## Net spin moment per atom and density of states near the Fermi level for a set of crystals that contain platinum

Using vdW-DF in SIESTA, I worked out the net spin moment per atom and density of states near the Fermi level for 6 crystals that contain platinum, and these calculated values make up the table below. All structures had first been relaxed with PBE, and these relaxed structures were then used for the calculations. It should be said that the mean atomic mass is taken from the formula and is not an output of the calculations.

| crystal | structure | net moment per atom (μB) | DOS within 0.2 eV of the Fermi level (states/eV per atom) | mean atomic mass (u) |
|---|---|---|---|---|
| FeCoPt | I4mm | 1.62 | 0.87 | 103 |
| PtMoSe4 | Cmmm | 0.12 | 0.77 | 101 |
| CoNi2Pt | P4mm | 0.83 | 1.32 | 93 |
| FePtSb | P-62m | 0.90 | 1.10 | 124 |
| Ni2PdPt | P4mm | 0.45 | 1.41 | 105 |
| FeNi2Pt | P4mm | 1.08 | 1.17 | 92 |

Knowing the net spin moment per atom of a crystal in this table does not say much about its density of states near the Fermi level. Of the crystals in the table, FeCoPt has the largest net spin moment per atom (1.62 μB) and PtMoSe4 has the smallest net spin moment per atom (0.12 μB). Averaged over the 3 crystals that contain iron, the net spin moment per atom is 1.20 μB, compared with 0.47 μB for the rest.